Electron affinity, band gap and ionisation energy: results for films that contain scandium

For 13 films that contain scandium, we calculated electron affinity, band gap and ionisation energy with HSE06 in VASP. The results are in the table. All crystal structures had been relaxed with PBEsol before these calculations.

```
crystal,crystal structure,film,electron affinity (eV),band gap (eV),ionisation energy (eV)
LiScTe2(11-20),R3m,4.6 Å,3.506,2.6,6.1
ScAlN2(11-20),P3m1,5.0 Å,2.174,2.8,4.9
YScIn2N4(010),–,"9 Å, Y at the surface",1.726,2.3,4.0
Sc3C2F(11-20),P-3m1,5.0 Å,2.718,0.9,3.6
Sc2O3(10-11),R-3c,8.8 Å,1.567,5.0,6.6
Sc3In2N5(001),–,"11 Å, In at the surface",3.258,1.1,4.4
La2ScInO6(010),P2_1/c,8.5 Å,2.416,4.1,6.5
ScPdSb(110),–,"9 Å, Sb at the surface",3.511,0.4,3.9
Sc2AlCu3O6(11-20),–,"10 Å, Al at the surface",2.376,3.6,6.0
YScAlN3(11-20),P3m1,9.5 Å,1.734,2.0,3.7
ScGaN2(11-20),P3m1,6.7 Å,2.057,3.1,5.1
LaYSc2O6(010),Cm,6.9 Å,1.498,3.9,5.4
YScN2(110),P4/mmm,11.7 Å,2.733,1.0,3.7
```

In most cases, the crystal with the larger band gap also has the higher ionisation energy. The trend fails for ScGaN2(11-20) and LiScTe2(11-20). ScGaN2(11-20) has the larger band gap of the two, 3.1 eV against 2.6 eV. Still, its ionisation energy is lower, at 5.1 eV against 6.1 eV. In ionisation energy, Sc3C2F(11-20) sits at the bottom with 3.6 eV. Sc2O3(10-11) sits at the top with 6.6 eV.